**Crystals of space group R-3m: density of states near the Fermi level and Fermi velocity**

We report calculated density of states near the Fermi level and Fermi velocity for 10 crystals of space group R-3m. Calculations used LAK in VASP. Crystal structures were relaxed beforehand with PBEsol. Mean atomic masses are derived from the formulae and do not result from the calculations.

| crystal | DOS within 0.2 eV of the Fermi level (states/eV per atom) | mean Fermi velocity (×10⁵ m/s) | mean atomic mass (u) |
|---|---|---|---|
| LiCdO2 | 1.1 | 1.95 | 37.84 |
| YHf2 | 0.9 | 3.27 | 148.63 |
| Co3Rh | 0.8 | 4.12 | 69.93 |
| FePd | 0.7 | 4.39 | 81.13 |
| MnFe3 | 0.6 | 4.21 | 55.62 |
| GaAlAs2 | 0.5 | 7.24 | 61.64 |
| V2CO | 0.5 | 4.28 | 32.47 |
| TiTaC2 | 0.3 | 7.56 | 63.21 |
| ZrTaC2 | 0.3 | 8.17 | 74.05 |
| HfTaC2 | 0.2 | 8.39 | 95.87 |

- The highest density of states near the Fermi level is found for LiCdO2, the lowest density of states near the Fermi level for HfTaC2.
- Crystals with a higher density of states near the Fermi level tend to have a lower Fermi velocity.
- Compared with MnFe3, FePd has a higher density of states near the Fermi level (0.7 states/eV per atom against 0.6 states/eV per atom), while its Fermi velocity is higher (4.39 ×10⁵ m/s against 4.21 ×10⁵ m/s).
- Averaged over the 3 crystals that contain tantalum, the density of states near the Fermi level is 0.3 states/eV per atom. The other crystals average 0.7 states/eV per atom.